Below are the ionisation energy and minimum direct gap for 11 films that contain selenium. All values are my own calculations, done with PBE+D3 in CP2K. The geometries come from an earlier relaxation with PBEsol.

| crystal | crystal structure | film | ionisation energy (eV) | minimum direct gap (eV) |
|---|---|---|---|---|
| Zn2SeS(11-20) | P3m1 | 5.8 Å | 6.0 | 2.594 |
| MgZnSe2(11-20) | – | 8 Å, Se at the surface | 6.0 | 2.292 |
| Zn2Cd2TeSe3(010) | Cm | 4.2 Å | 5.8 | 2.462 |
| Mg2Zn2TeSe3(11-20) | – | 8 Å, Te at the surface | 5.8 | 2.207 |
| Li2Ga2Se3S(010) | Cm | 5.9 Å | 5.8 | 1.548 |
| Hg2SeS(11-20) | P3m1 | 8.5 Å | 5.6 | 0.953 |
| Mg2Zn2Se3O(11-20) | – | 8 Å, O at the surface | 5.4 | 1.673 |
| LaBiSe2O(100) | P4/nmm | 4.1 Å | 5.3 | 1.016 |
| CdHgTeSe(11-20) | R3m | 8.9 Å | 5.2 | 1.034 |
| InCuSe2(110) | I-42d | 6.1 Å | 5.1 | 1.000 |
| Hg6Te5Se(010) | Cm | 13.7 Å | 4.8 | 0.272 |

Sorting by minimum direct gap roughly sorts by ionisation energy too, since larger minimum direct gaps tend to come with higher ionisation energies. An exception is CdHgTeSe(11-20): its minimum direct gap is larger than that of Hg2SeS(11-20) (1.034 eV against 0.953 eV), yet its ionisation energy is lower (5.2 eV against 5.6 eV).